In this section we turn to 10 crystals of space group Pmm2 that contain carbon, whose lattice parameter a, lattice parameter b and density of states near the Fermi level were calculated with LDA using VASP and are set out in the table below. Unlike the other columns, the mean atomic mass requires no calculation of this kind, since it is fixed by the formula alone.

\begin{tabular}{lrrrr}
\hline
crystal & a (Å) & b (Å) & mean atomic mass (u) & DOS within 0.2 eV of the Fermi level (states/eV per atom) \\
\hline
TaNbSiC & 2.864 & 3.016 & 78.49 & 0.57 \\
Ta2SiC & 2.875 & 3.019 & 100.50 & 0.56 \\
NbVCN & 3.484 & 4.210 & 42.47 & 0.50 \\
W2SiC & 2.836 & 2.957 & 101.94 & 0.49 \\
NbMoSiC & 2.826 & 2.845 & 57.24 & 0.46 \\
NbWSiC & 2.833 & 2.852 & 79.21 & 0.44 \\
HfSiC2 & 2.618 & 3.025 & 57.65 & 0.36 \\
TaSiC2 & 2.571 & 2.855 & 58.26 & 0.36 \\
Si3GeC4 & 2.576 & 2.817 & 25.62 & 0.18 \\
Si3Sn4C & 3.940 & 4.096 & 71.39 & 0.17 \\
\hline
\end{tabular}

The lattice parameters a range from 2.571 Å for TaSiC2 up to 3.940 Å for Si3Sn4C. The lattice parameter a broadly follows the lattice parameter b, so that crystals whose lattice parameter b is larger tend to have a lattice parameter a that is larger too. A departure from this tendency is seen for HfSiC2 and W2SiC. Of the two, HfSiC2 has the larger lattice parameter b, 3.025 Å compared with 2.957 Å, whereas its lattice parameter a, 2.618 Å, is smaller than the 2.836 Å of W2SiC. The comparison of TaSiC2 with NbMoSiC also runs against the trend. With a lattice parameter b of 2.855 Å, TaSiC2 exceeds the 2.845 Å of NbMoSiC and thus has the larger lattice parameter b, but its lattice parameter a (2.571 Å) is smaller than the value of 2.826 Å obtained for NbMoSiC.